So far, 10 crystals that contain hafnium have been calculated with PBEsol in VASP, and their formation energy and net spin moment per atom are listed in the table. Unlike the other columns, the mean atomic mass comes from the formula and not from the calculations.

| crystal | structure | formation energy (eV/atom) | mean atomic mass (u) | net moment per atom (μB) |
|---|---|---|---|---|
| Zr4Hf2TiNbO16 | Imm2 | -3.350 | 46.61 | 0.0 |
| HfTi2VO8 | P2 | -3.063 | 37.76 | 0.1 |
| HfTiV2O8 | Immm | -2.857 | 38.02 | 0.2 |
| HfTiV2O8 | Pmmm | -2.845 | 38.02 | 0.2 |
| LiEuHfWO6 | F-43m | -2.752 | 61.72 | 0.7 |
| HfV3O8 | Cm | -2.691 | 38.28 | 0.2 |
| Hf2MoGeO8 | Pmm2 | -2.574 | 54.46 | 0.1 |
| LiHf2FeO6 | Amm2 | -2.498 | 51.58 | 0.5 |
| ZrHfTi2VN5 | Imm2 | -1.752 | 48.64 | 0.1 |
| Hf2CoNi3Si4 | C222 | -0.826 | 70.43 | 0.1 |

As a rule, a higher mean atomic mass goes along with a higher formation energy in this table. Against this trend, LiEuHfWO6 has a higher mean atomic mass than ZrHfTi2VN5 (61.72 u and 48.64 u), but its formation energy of -2.752 eV/atom is lower than the -1.752 eV/atom of ZrHfTi2VN5.